## Crystals of space group Immm and their formation energy, minimum optical phonon frequency and mean nearest-neighbour distance

For 8 crystals of space group Immm we ran MACE-MPA-0 calculations in MACE 0.3.16. The table shows the resulting formation energy, minimum optical phonon frequency and mean nearest-neighbour distance.

```
crystal    formation energy (eV/atom)  min. optical phonon at Γ (cm⁻¹)  mean nearest-neighbour distance (Å)
InNi2Bi                          0.14                            -56.6                                2.752
In3Pd                           -0.25                             46.8                                2.852
TiTaSi2                         -0.39                             49.7                                2.590
Pd3Pt2                          -0.03                             64.3                                2.777
SiGeSn2O8                       -1.97                            103.1                                1.878
SrS2                            -1.38                            107.0                                2.443
TiSi2SnO8                       -2.54                            128.3                                1.844
Si3GeO8                         -2.52                            214.6                                1.789
```

On the whole, a larger mean nearest-neighbour distance goes with a higher formation energy in this table. Expect some exceptions. Compare In3Pd with InNi2Bi: In3Pd has a larger mean nearest-neighbour distance (2.852 Å versus 2.752 Å), and still its formation energy of -0.25 eV/atom is lower than the 0.14 eV/atom of InNi2Bi. In3Pd comes out on top in mean nearest-neighbour distance, at 2.852 Å, while Si3GeO8 sits at the bottom with 1.789 Å.

In the table below, a negative phonon frequency stands for an imaginary one. An imaginary frequency means the structure is not stable in this form.